We calculated the lattice parameter a and Fermi velocity of 13 crystals of the CsCl type with revPBE. The calculations used Quantum ESPRESSO. The table gives the results.

| crystal | a (Å) | mean Fermi velocity (×10⁵ m/s) |
|---|---|---|
| BeNi | 2.630 | 4.4 |
| AlNi | 2.910 | 7.1 |
| GaNi | 2.937 | 6.9 |
| OsSi | 2.963 | 8.5 |
| AlRu | 3.015 | 5.3 |
| WSi | 3.064 | 4.5 |
| AlPd | 3.090 | 9.9 |
| TiRu | 3.094 | 6.2 |
| TaRu | 3.186 | 3.0 |
| NbRu | 3.187 | 3.0 |
| MgAu | 3.331 | 13.3 |
| LiMg | 3.471 | 9.2 |
| YMg | 3.836 | 3.1 |

The largest lattice parameter a in the table belongs to YMg (3.836 Å). The smallest lattice parameter a belongs to BeNi (2.630 Å). No clear trend connects the lattice parameter a with the Fermi velocity in this set. Compare WSi and AlPd. Their lattice parameters a, 3.064 Å and 3.090 Å, are almost equal. Their Fermi velocities, 4.5 ×10⁵ m/s and 9.9 ×10⁵ m/s, are clearly different.